## Minimum direct gap, formation energy, static permittivity and electronic permittivity of crystals that contain zirconium

This table gives calculated minimum direct gap, formation energy, static permittivity and electronic permittivity of 6 crystals that contain zirconium. The calculations were done with PBE+D3(BJ) in the unnamed code.

| crystal | structure | minimum direct gap (eV) | formation energy (eV/atom) | static relative permittivity | electronic relative permittivity |
|---|---|---|---|---|---|
| ZrSnS4 | P-3m1 | 1.5 | -1.1114 | 25.2 | 8.92 |
| ZrHfCl8 | P2 | 3.6 | -1.9434 | 5.8 | 3.28 |
| Zr2TiSnN4Cl4 | Fmm2 | 1.3 | -1.3588 | 28.7 | 6.15 |
| ZrCl4 | C2/c | 3.5 | -1.9354 | 6.1 | 3.38 |
| ZrHfF8 | C222 | 5.8 | -3.6550 | 10.2 | 2.65 |
| ZrHfI8 | P2 | 1.9 | -1.2494 | 8.3 | 5.50 |

Crystals with larger minimum direct gaps mostly have lower electronic permittivities. The trend does not always hold. ZrSnS4 has a larger minimum direct gap than Zr2TiSnN4Cl4 (1.5 eV against 1.3 eV), yet its electronic permittivity is higher: 8.92 compared with 6.15. The 3 crystals that contain hafnium have a mean minimum direct gap of 3.8 eV, the others one of 2.1 eV. At 5.8 eV, the minimum direct gap of ZrHfF8 is the largest in the table. At 1.3 eV, that of Zr2TiSnN4Cl4 is the smallest.